Here we look at 17 crystals that contain iron. For each one, the table gives the maximum atomic spin moment and degree of spin polarisation near the Fermi level as calculated with PBE using GPAW 26.7.0. These calculations start from structures that had already been relaxed with PBEsol.

| crystal | max. spin moment of an atom (μB) | degree of spin polarisation (%) |
|---|---|---|
| Fe3NiPt (P4mm) | 2.81 | 39.87 |
| Mg2Fe3Co3C2 (P4mm) | 1.41 | 67.59 |
| NbFeSn2O6 (P4/mmm) | 2.36 | 61.67 |
| CaFePb2O4 (Pmmm) | 2.87 | 52.79 |
| FeNi (R-3m) | 2.38 | 44.91 |
| MnGaFeBi (Pmn2_1) | 2.57 | 13.19 |
| Fe2As (P4/nmm) | 2.18 | 74.40 |
| FeCoNi6 (P4/mmm) | 2.79 | 75.16 |
| FeAu3 (C2/m) | 2.92 | 60.35 |
| FeGe (P2_13) | 1.10 | 70.64 |
| Fe3CoPt3 (Cm) | 2.78 | 50.21 |
| Fe2AsBr (P-6m2) | 1.84 | 48.56 |
| Fe3PtTe3Se (P3m1) | 1.74 | 24.56 |
| Mn2Fe5Pt (Amm2) | 2.37 | 12.52 |
| GaFe2Ru (Heusler) | 2.14 | 39.55 |
| MnFePb4 (I422) | 3.13 | 29.55 |
| La2MnFeO6 (R-3) | 3.54 | 99.84 |

- A first guess might be that maximum atomic spin moment and degree of spin polarisation near the Fermi level go together, but in this table they show no clear relation.
- Two crystals, Fe3NiPt and FeCoNi6, have nearly equal maximum atomic spin moment (2.81 μB, 2.79 μB). Their degree of spin polarisation near the Fermi level, on the other hand, is clearly different: 39.87 % compared with 75.16 %.
- Here is another way to group the data. Taking only the 4 crystals that contain manganese, the mean maximum atomic spin moment is 2.90 μB. All the others give 2.26 μB.
- Among these crystals, La2MnFeO6 has the largest maximum atomic spin moment (3.54 μB). The smallest value, 1.10 μB, is found for FeGe.